We calculated effective electron mass and minimum direct gap for 10 crystals of space group P3m1 with PBEsol, using CP2K, and put the results in the table below. The atomic positions and cells were relaxed with r2SCAN first. The mean atomic mass follows directly from the chemical formula, so no calculation was needed for it.

```
crystal      electron mass (mₑ)  mean atomic mass (u)  minimum direct gap (eV)
TiZnN2                     1.56                  35.3                    1.347
MgZrN2                     0.80                  35.9                    2.915
Ti2Si3C5                   0.67                  24.0                    1.210
ZrCdN2                     0.24                  57.9                    1.237
Mg3HgS4                    0.19                  50.2                    1.204
AlGa4InP6                  0.17                  50.5                    0.923
HgPb3S4                    0.17                 118.8                    0.807
AlGa4InN6                  0.15                  42.1                    0.823
Mg3Cd3Te5Se                0.10                  93.9                    0.626
Cd3HgS4                    0.06                  83.3                    0.432
```

In most cases, a crystal with a larger effective electron mass also has a larger minimum direct gap. TiZnN2 and MgZrN2 don't follow the trend. The effective electron mass of TiZnN2 is 1.56 mₑ, that of MgZrN2 0.80 mₑ, yet TiZnN2 has the smaller minimum direct gap: 1.347 eV against 2.915 eV. If you split off the 4 crystals that contain nitrogen, their average effective electron mass is 0.69 mₑ, compared with 0.23 mₑ for the others.